Calculated surface energy and mean nearest-neighbour distance of films with (10-10) faces that contain germanium

The table lists the surface energy and mean nearest-neighbour distance of 9 films with (10-10) faces that contain germanium, calculated with PET-OMat-S in UPET.

```
crystal,crystal structure,film,surface energy (J/m²),mean nearest-neighbour distance (Å)
GeSn2C(10-10),P6_3mc,16.9 Å,0.343,2.340
Ni2Ge(10-10),P6_3/mmc,10.5 Å,1.596,2.378
FeGe(10-10),P6/mmm,11.3 Å,1.249,2.435
TiWGe(10-10),P-62m,18.2 Å,2.102,2.587
TiAgGe(10-10),P-62m,17.5 Å,1.253,2.624
ScAgGe(10-10),P-62m,9.8 Å,1.293,2.716
Ba3Al3SiGe2(10-10),R32,6.6 Å,0.672,2.808
CrGeTe2(10-10),P-3m1,3.6 Å,0.379,2.832
Zr6GeBi2(10-10),P-62m,19.8 Å,1.116,2.862
```

Of all crystals in the table, Zr6GeBi2(10-10) has the largest mean nearest-neighbour distance, at 2.862 Å. GeSn2C(10-10) has the smallest, at 2.340 Å. The values show no clear connection between surface energy and mean nearest-neighbour distance.